### Crystals that contain cobalt: formation energy and transverse speed of sound

Below are formation energy and transverse speed of sound for 15 crystals that contain cobalt. All values come from MACE-MPA-0 calculations run in MACE.

| crystal | formation energy (eV/atom) | transverse speed of sound (km/s) |
|---|---|---|
| Cr2AlCo (F-43m) | -0.118 | 3.532 |
| Al3CoNiCu (Pm) | -0.496 | 3.425 |
| Co2Ni (P4/nmm) | 0.003 | 3.376 |
| CoIrRuW (Pmmm) | -0.129 | 3.371 |
| CoRh (WC type) | 0.050 | 3.346 |
| Co7Cu (P4/mmm) | 0.048 | 3.232 |
| Ta2Co11NiMo2 (Amm2) | -0.134 | 3.101 |
| CoCuRu (P3m1) | 0.207 | 3.028 |
| CoPtSi2 (Pmc2_1) | -0.627 | 2.977 |
| Co3Au (Cu3Au type) | 0.191 | 2.616 |
| GdCo4Ni (Cmmm) | -0.122 | 2.607 |
| Ga2CoNi (P4mm) | -0.330 | 2.479 |
| Fe3Co2Pt (P-3m1) | -0.055 | 2.479 |
| TaCrCo (P3m1) | 0.150 | 2.226 |
| CoNi2AuGe4 (Pm) | -0.164 | 2.123 |

Transverse speed of sound and formation energy do not appear to be linked in any clear way here. No crystal in the table exceeds the formation energy of CoCuRu, 0.207 eV/atom, and none falls below that of CoPtSi2, -0.627 eV/atom.